**Computed maximum gap near the Fermi level and defect formation energy for oxygen interstitials**

For 10 oxygen interstitials I calculated maximum gap near the Fermi level and defect formation energy with PBEsol. The runs were done in Quantum ESPRESSO 7.5, and the results are in the table.

| crystal | crystal structure | defect | max. gap near the Fermi level (eV) | defect formation energy (eV) |
|---|---|---|---|---|
| Al2GaBP3N | Amm2 | O interstitial, cell of 33 atoms | 0.3 | -2.2 |
| YAuO2 | P6_3/mmc | O interstitial, cell of 33 atoms | 0.9 | -0.2 |
| AlGa2P3 | I-4m2 | O interstitial, cell of 31 atoms | 1.5 | -1.9 |
| ScGaN2 | P3m1 | O interstitial, cell of 37 atoms | 1.9 | -0.5 |
| TiO2 | P6_222 | O interstitial, cell of 28 atoms | 2.5 | 1.0 |
| ScTaPb2O6 | Amm2 | O interstitial, cell of 31 atoms | 2.6 | 0.8 |
| NaLiAsPN4 | I-4 | O interstitial, cell of 33 atoms | 2.6 | 0.8 |
| SiGeO4 | Cmmm | O interstitial, +2% biaxial strain in the (001) plane, cell of 25 atoms | 2.7 | 3.6 |
| Al2O3 | R-3c | O interstitial, cell of 41 atoms | 4.7 | 3.6 |
| LiBO2 | I-42d | O interstitial, cell of 33 atoms | 5.5 | 2.8 |

Of all entries, the O interstitial in LiBO2 has the largest maximum gap near the Fermi level, at 5.5 eV. The O interstitial in Al2GaBP3N has the smallest, at 0.3 eV. There is a positive tendency between defect formation energy and maximum gap near the Fermi level. Where the defect formation energy is higher, the maximum gap near the Fermi level is mostly larger too. Compare the O interstitial in TiO2 with the O interstitial in ScTaPb2O6: defect formation energy 1.0 eV against 0.8 eV, so the O interstitial in TiO2 has the higher defect formation energy. Its maximum gap near the Fermi level, 2.5 eV, is still smaller than the 2.6 eV of the O interstitial in ScTaPb2O6. The 3 crystals that contain gallium have a mean maximum gap near the Fermi level of 1.2 eV, the rest a mean of 3.1 eV. Defect energies are for neutral defects, with atoms exchanged with the pure elements.